# Table of volume per atom and minimum direct gap for crystals that contain zinc

The table lists the volume per atom and minimum direct gap of 11 crystals that contain zinc, calculated with WC in Quantum ESPRESSO.

| crystal | structure | volume per atom (Å³) | minimum direct gap (eV) |
|---|---|---|---|
| KZnF3 | cubic perovskite | 13.34 | 5.445 |
| ZnAl2O4 | spinel | 9.51 | 3.906 |
| Mg2ZnO3 | Immm | 9.50 | 3.491 |
| MgZnO2 | P-6m2 | 11.20 | 1.894 |
| MgZnO2 | P-4m2 | 11.84 | 1.865 |
| MgZnO2 | P3m1 | 11.85 | 1.674 |
| KLiZnTe2 | I-4m2 | 27.71 | 1.548 |
| LiZnP | half-Heusler | 15.36 | 1.525 |
| ZnTe | wurtzite | 28.01 | 1.255 |
| ZnTe | zinc blende | 27.94 | 1.238 |
| ZnSe | zinc blende | 22.34 | 1.191 |

Among the listed crystals, the volume per atom is largest for ZnTe (wurtzite) (28.01 Å³) and smallest for Mg2ZnO3 (9.50 Å³). In general, the minimum direct gap is smaller where the volume per atom is larger. Although the volume per atom of KZnF3 (13.34 Å³) is larger than that of MgZnO2 (P-6m2) (11.20 Å³), the minimum direct gap of KZnF3 (5.445 eV) is larger than that of MgZnO2 (P-6m2) (1.894 eV). For the 3 crystals that contain tellurium, the mean volume per atom is 27.89 Å³. For the remaining crystals it is 13.12 Å³.